For 14 crystals of space group C2/m, the table gives maximum zone-centre phonon frequency without LO shift and Poisson's ratio. The values come from PET-OMAD-S calculations that I run in UPET. The mean atomic mass is taken from the formula, not from the calculations.

\begin{tabular}{lrrr}
\hline
crystal & max. phonon at Γ, no LO shift (cm⁻¹) & Poisson's ratio & mean atomic mass (u) \\
\hline
HfTa4C5 & 674.32 & 0.267 & 96 \\
Hf3Ti4N7 & 642.96 & 0.257 & 59 \\
YSc2Ga3N6 & 628.92 & 0.221 & 39 \\
Ta3Nb4N7 & 623.24 & 0.331 & 72 \\
Hf3Ti2TaN6 & 618.41 & 0.274 & 75 \\
ZrMo5N6 & 617.27 & 0.259 & 55 \\
Hf5Nb2N7 & 606.28 & 0.262 & 84 \\
Y6GaInN8 & 581.55 & 0.301 & 52 \\
VMoSi4 & 419.52 & 0.187 & 43 \\
Ag2SbPS4 & 298.41 & 0.346 & 62 \\
Ta3Mo4 & 263.43 & 0.343 & 132 \\
Pb10SeS9 & 216.70 & 0.296 & 122 \\
Ta5NbRu6 & 208.14 & 0.364 & 134 \\
Hf2Ta3 & 136.45 & 0.400 & 180 \\
\hline
\end{tabular}

As a rule, though not a strict one, a crystal with a higher Poisson's ratio also has a higher mean atomic mass. Y6GaInN8 and Hf5Nb2N7 go against this: Y6GaInN8 has the higher Poisson's ratio (0.301 against 0.262), yet its mean atomic mass is lower, 52 u against 84 u. Another exception comes from Ag2SbPS4 and HfTa4C5. The Poisson's ratio of Ag2SbPS4 is higher, at 0.346 compared with 0.267 for HfTa4C5, but Ag2SbPS4 still shows a mean atomic mass of 62 u, which is lower than the 96 u of HfTa4C5. Y6GaInN8 and Pb10SeS9 have nearly the same Poisson's ratio, 0.301 and 0.296, but their mean atomic mass differs clearly: 52 u against 122 u.